Films with (11-20) faces and their calculated ionisation energy, band gap and electron affinity

For 10 films with (11-20) faces, the ionisation energy, band gap and electron affinity listed here were obtained from calculations with PBE, carried out in VASP. The crystal structures had previously been relaxed with PBEsol, and these calculations were made on the relaxed structures.

```
crystal           crystal structure    film  ionisation energy (eV)  band gap (eV)  electron affinity (eV)
Sr2PH(11-20)                   P3m1   4.4 Å                    3.19          1.449                   1.746
HgTe(11-20)                wurtzite  11.5 Å                    4.92          0.628                   4.296
GeTe(11-20)                     R3m  12.5 Å                    4.62          0.572                   4.047
Al2CS(11-20)                   P3m1   5.2 Å                    4.51          0.807                   3.707
AlAgTe2(11-20)                 P3m1   4.4 Å                    5.55          2.269                   3.281
LaCuO2(11-20)                  R-3m   9.5 Å                    3.40          1.895                   1.506
CdSnO3(11-20)                   R-3   5.5 Å                    6.66          1.402                   5.260
La2O3(11-20)                  P-3m1   9.8 Å                    3.84          2.634                   1.209
MgZn2O3(11-20)                 P3m1   9.7 Å                    5.61          1.644                   3.964
MgZn2CdS4(11-20)               P3m1   9.8 Å                    5.98          2.366                   3.612
```

- A tendency is apparent: the band gap is mostly smaller in those crystals where the electron affinity is larger.
- The tendency does not hold for CdSnO3(11-20) and GeTe(11-20). With an electron affinity of 5.260 eV, CdSnO3(11-20) lies above GeTe(11-20) at 4.047 eV, yet the band gap of CdSnO3(11-20) is larger, with 1.402 eV against 0.572 eV.
- A further exception is found in MgZn2CdS4(11-20) and Sr2PH(11-20): MgZn2CdS4(11-20) has the larger electron affinity (3.612 eV against 1.746 eV), yet its band gap (2.366 eV) is larger than that of Sr2PH(11-20) (1.449 eV).
- The largest band gap in the table belongs to La2O3(11-20) (2.634 eV). The smallest is that of GeTe(11-20) (0.572 eV).